For 7 crystals of space group I4/mcm that contain nickel, the density of states near the Fermi level and lattice parameter c were calculated with the unnamed code at the PBEsol level. The results are given in the table.

| crystal | DOS within 0.2 eV of the Fermi level (states/eV per atom) | c (Å) |
|---|---|---|
| In2Ni | 0.446 | 5.40 |
| Zr2Ni | 1.027 | 5.14 |
| Ti2Ni | 1.509 | 4.84 |
| NiSi2 | 0.301 | 4.83 |
| Nb2Ni | 1.178 | 4.82 |
| Ta2Ni | 0.973 | 4.81 |
| Ni2B | 0.604 | 4.21 |

No systematic dependence of the lattice parameter c on the density of states near the Fermi level can be discerned from these data. The extremes of the density of states near the Fermi level are given by Ti2Ni with 1.509 states/eV per atom at the upper end and by NiSi2 with 0.301 states/eV per atom at the lower end.